The table below lists the band gap and effective hole mass of 14 crystals that contain bromine, all calculated with PBE in FLEUR MaX-R8.1. The crystal structures had been relaxed with PBEsol before these calculations.

| crystal | band gap (eV) | hole mass (mₑ) |
|---|---|---|
| Sr2H2BrCl (P4mm) | 3.837 | 0.82 |
| SrLi4Se2Br2 (P4/mmm) | 2.670 | 0.81 |
| PbBr2 (rutile) | 2.492 | 1.00 |
| Cs2TeBr3Cl3 (R3m) | 2.277 | 1.74 |
| MgPb2Br6 (P-31m) | 2.238 | 0.58 |
| K2TeBr3Cl3 (R3m) | 2.116 | 1.56 |
| MgAgHBr2 (Pmmm) | 2.070 | 0.92 |
| MgSnPbBr6 (P312) | 1.812 | 0.54 |
| TlBr (CsCl type) | 1.704 | 0.32 |
| Tl2IBr (P4/mmm) | 1.588 | 0.30 |
| In3Br2Cl (P-6m2) | 0.979 | 0.23 |
| Cs2AgBiI4Br2 (I4/mmm) | 0.801 | 0.31 |
| LiAg3Br4 (Pm-3m) | 0.778 | 0.57 |
| CuAgBr2 (P3m1) | 0.447 | 0.49 |

There is a rough trend that the band gap is larger where the effective hole mass is larger. K2TeBr3Cl3 and SrLi4Se2Br2 go the other way. Although the effective hole mass of K2TeBr3Cl3 (1.56 mₑ) is larger than that of SrLi4Se2Br2 (0.81 mₑ), the band gap of K2TeBr3Cl3 (2.116 eV) is smaller than that of SrLi4Se2Br2 (2.670 eV).

As is usual for PBE, the band gaps here are likely smaller than measured values.